Calculated values of elastic constant C44 and elastic constant C12 for crystals with the fcc structure

We calculated the elastic constant C44 and elastic constant C12 of 6 crystals with the fcc structure with vdW-DF-cx in SIESTA 5.4.2. The table reports the results.

```
crystal  C44 (GPa)  C12 (GPa)
Ti           63.56     106.48
Au           63.76     176.82
Al           34.61      64.68
Cu          104.48     150.86
Co          169.26     196.95
Ir          275.72     263.35
```

On the whole, the crystals with the higher elastic constant C44 are also those with the higher elastic constant C12. One exception is Cu. Its elastic constant C44 of 104.48 GPa exceeds the 63.76 GPa of Au, but its elastic constant C12 (150.86 GPa) is lower than that of Au (176.82 GPa). The elastic constant C12 is highest for Ir (263.35 GPa). It is lowest for Al (64.68 GPa).